Crystals that contain silicon: calculated density and formation energy

We calculated the density and formation energy of 8 crystals that contain silicon with r2SCAN+rVV10 in the unnamed plane-wave code. The results are collected in the table below. The mean atomic mass in the table is not a result of the calculations. It follows directly from the chemical formula.

| crystal | structure | mean atomic mass (u) | density (g/cm³) | formation energy (eV/atom) |
|---|---|---|---|---|
| TiNbSi | P-62m | 56.29 | 5.9 | -0.7424 |
| NiPdSiGe | Pm | 66.46 | 7.9 | -0.4200 |
| SiPbN2 | P3m1 | 65.82 | 7.2 | -0.2746 |
| NiPdSi4 | R-3m | 46.24 | 5.3 | -0.2311 |
| TaNiSi4 | R-3m | 58.66 | 6.7 | -0.2113 |
| ZnCd2Co6Si3 | Cmmm | 60.67 | 8.6 | -0.1508 |
| SiGeP2 | P3m1 | 40.67 | 2.9 | -0.0593 |
| SiGe | wurtzite | 50.36 | 4.0 | 0.0274 |

The table shows a tendency for the density to increase with the mean atomic mass. Some crystals do not fit this tendency. Compare NiPdSiGe and ZnCd2Co6Si3. NiPdSiGe has the higher mean atomic mass, 66.46 u against 60.67 u. Its density, however, is lower: 7.9 g/cm³ against 8.6 g/cm³.

Why is NiPdSiGe less dense than ZnCd2Co6Si3? Its atoms take up more room, with a volume per atom of 13.9 Å³ compared with 11.8 Å³. Since density is the mean atomic mass divided by the volume per atom, this outweighs the heavier atoms of NiPdSiGe. Of all crystals in the table, ZnCd2Co6Si3 has the highest density and SiGeP2 the lowest. Averaged over the 3 crystals that contain germanium, the density is 4.9 g/cm³. Averaged over the rest, it is 6.7 g/cm³.